Calculations with r2SCAN in the unnamed plane-wave code give the change in volume per atom, substitution energy and gap between filled and empty levels listed below for 7 carbon-doped crystals that contain oxygen.

| crystal | crystal structure | defect | change in volume (%) | substitution energy (eV) | gap between filled and empty levels (eV) |
|---|---|---|---|---|---|
| ZrSiO4 | I4_1/amd | C-doped, cell of 36 atoms | 1.311 | 8.76 | 1.794 |
| Ca2SnO4 | Pbam | C-doped, cell of 56 atoms | 1.073 | 8.76 | 1.662 |
| ZnAlNO | Pca2_1 | C-doped, cell of 32 atoms | 1.095 | 4.62 | 0.903 |
| PbO2 | P4_2/mnm | C-doped, cell of 24 atoms | 2.391 | 6.85 | 0.000 |
| SiO2 | P4_2/mnm | C-doped, cell of 48 atoms | 1.382 | 9.10 | 3.489 |
| PbTiO3 | P4mm | C-doped, cell of 30 atoms | 0.851 | 8.01 | 0.778 |
| SrTiO3 | I4/mcm | C-doped, cell of 40 atoms | 1.760 | 8.58 | 1.288 |

In most cases, the crystals with a larger gap between filled and empty levels are also those with a higher substitution energy. One exception concerns C-doped ZnAlNO and C-doped PbO2. The gap between filled and empty levels is larger for C-doped ZnAlNO (0.903 eV) than for C-doped PbO2 (0.000 eV), while the substitution energy of C-doped ZnAlNO, at 4.62 eV, is lower than that of C-doped PbO2, at 6.85 eV. Of all crystals listed, C-doped SiO2 has the largest gap between filled and empty levels (3.489 eV), while C-doped PbO2 has the smallest (0.000 eV). The defect energies are for neutral defects, with atoms exchanged with the pure elements.